Calculations were carried out with UPET at the PET-MAD-S 1.6 level for 11 crystals of space group Pm-3m. The elastic constant C12 and Young's modulus obtained are listed below.

| crystal | C12 (GPa) | Young's modulus (GPa) |
|---|---|---|
| Ca3AsCl3 | 12.5 | 67.46 |
| Ca3AsBr3 | 10.4 | 60.63 |
| Y3MgN | 43.5 | 127.27 |
| Y3ScP4 | 22.4 | 147.16 |
| Ca3AsF3 | 16.0 | 80.13 |
| Ca3AsI3 | 10.2 | 50.33 |
| Ba3GeSe4 | 15.4 | 60.98 |
| La3InC | 41.8 | 96.17 |
| Ca3PI3 | 10.7 | 54.09 |
| Sc3InC | 40.2 | 191.49 |
| Hf3TaC4 | 84.2 | 411.47 |

Among the crystals listed, the Young's modulus is highest for Hf3TaC4, at 411.47 GPa, and lowest for Ca3AsI3, at 50.33 GPa. Where the elastic constant C12 is higher, the Young's modulus is mostly higher too.

Not every pair fits. For Y3MgN the elastic constant C12 is 43.5 GPa and the Young's modulus is 127.27 GPa. For Sc3InC they are 40.2 GPa and 191.49 GPa. The Young's modulus of Y3MgN is lower, although its elastic constant C12 is higher. In the series Ca3AsF3 80.13 GPa, Ca3AsCl3 67.46 GPa, Ca3AsBr3 60.63 GPa, Ca3AsI3 50.33 GPa, where a single element is replaced by the next element down its group, the Young's modulus falls at each step. The mean Young's modulus is 233.04 GPa for the 3 crystals that contain carbon and 81.01 GPa for those that do not.